Calculations with SevenNet-0+D3(BJ) in SevenNet provided the distance to the site's neighbours and change in volume per atom of 12 point defects in crystals that contain indium, which are listed in the table below.

| crystal | crystal structure | defect | mean distance to neighbours (Å) | change in volume (%) |
|---|---|---|---|---|
| In5Sb4As | I-4m2 | 20% Ti | 2.7009 | -2.82 |
| Ga3InTe4 | P3m1 | 25% Cl | 2.6446 | -1.49 |
| Al3In2Sb2As3 | R3m | Si-doped, cell of 30 atoms | 2.5240 | -1.31 |
| GaIn3TeSe3 | P3m1 | S-doped, cell of 32 atoms | 2.5484 | -0.88 |
| In2SeS | P-6m2 | Cl-doped, cell of 32 atoms | 2.7075 | -0.62 |
| In2TeSe | P-6m2 | 12.5% As | 2.6249 | -0.31 |
| AlGaIn2N4 | I-4 | Ge-doped, cell of 32 atoms | 1.9002 | -0.31 |
| AlGaIn2O6 | P-6m2 | Zn-doped, cell of 40 atoms | 2.0491 | 1.32 |
| GaIn3Se3S | P3m1 | As-doped, cell of 32 atoms | 2.6017 | 1.38 |
| AlIn2AsP2 | P3m1 | Te-doped, cell of 24 atoms | 2.8479 | 2.09 |
| InSb | wurtzite | 12.5% Pb | 2.9627 | 2.10 |
| Ga3InCu4O8 | P-3m1 | 12.5% Cl | 2.0724 | 8.84 |

No clear trend connects the change in volume per atom with the distance to the site's neighbours among these crystals. Averaged over the 6 crystals that contain gallium, the distance to the site's neighbours is 2.3027 Å. For the remaining crystals the mean is 2.7280 Å. The largest distance to the site's neighbours in the table belongs to InSb with 12.5% Pb (2.9627 Å), the smallest to Ge-doped AlGaIn2N4 (1.9002 Å).